**Minimum direct gaps of crystals of three elements**

Listed here are 6 crystals of three elements together with their minimum direct gaps, which were obtained from HSEsol calculations in the unnamed code. Before these calculations, the structures had been relaxed with PBE. As for the mean atomic mass, it is fixed by the formula and does not depend on the calculations.

```
crystal	structure	mean atomic mass (u)	minimum direct gap (eV)
ScTaO4	P-4m2	48	4.29
B2PN	P3m1	17	1.78
ZrTi3O8	P2	30	4.25
SrClF	P4/nmm	47	7.21
GeSn5N8	Pm	56	1.25
Na4LiBr5	I4/mmm	50	5.12
```

Within this set, the mean atomic mass does not follow the minimum direct gap in any obvious way.